## Maximum gap near the Fermi level and defect formation energy in point defects in crystals that contain titanium

Here we look at 12 point defects in crystals that contain titanium. The table shows their maximum gap near the Fermi level and defect formation energy. We calculated these values with PBEsol, using SIESTA 5.4.2.

| crystal | crystal structure | defect | max. gap near the Fermi level (eV) | defect formation energy (eV) |
|---|---|---|---|---|
| TiSiC2 | P3m1 | Ti-on-Si antisite, cell of 36 atoms | 1.030 | -0.57 |
| Ti2BrN2Cl | – | Cl-on-Br antisite, sheet, cell of 24 atoms | 0.505 | -0.40 |
| TiZnO3 | R-3 | Li interstitial, cell of 41 atoms | 3.029 | -0.32 |
| Ba2ZrTiO6 | P4mm | O interstitial, cell of 31 atoms | 2.461 | 1.15 |
| La2Ti2SiO9 | C2/m | Si-on-Ti antisite (site 1 of 2), cell of 28 atoms | 2.876 | 1.43 |
| ZrTiO4 | I4_1/a | H interstitial, cell of 25 atoms | 3.105 | 1.52 |
| Li5TiP3 | C2/c | Li-on-Ti antisite, cell of 36 atoms | 1.090 | 3.42 |
| Ba2TiSnO6 | Fm-3m | O vacancy, cell of 29 atoms | 1.864 | 3.72 |
| TiO2 | P6_422 | Ti vacancy, cell of 26 atoms | 2.173 | 4.93 |
| Sc2TiSiO7 | Cm | O vacancy (site 4 of 5), cell of 32 atoms | 2.834 | 6.35 |
| BaTi2PbO6 | P4mm | Pb interstitial, cell of 31 atoms | 0.547 | 7.94 |
| TiGeO4 | F-43m | Ge vacancy, cell of 23 atoms | 3.670 | 12.28 |

Which crystal has the largest maximum gap near the Fermi level? The answer is the Ge vacancy in TiGeO4, with 3.670 eV. The smallest maximum gap near the Fermi level is found for the Cl-on-Br antisite in Ti2BrN2Cl, with 0.505 eV. We looked for a connection between the maximum gap near the Fermi level and the defect formation energy. In this table, none is clearly visible.

Each defect is neutral. Any atom that is added or removed is exchanged with its pure element.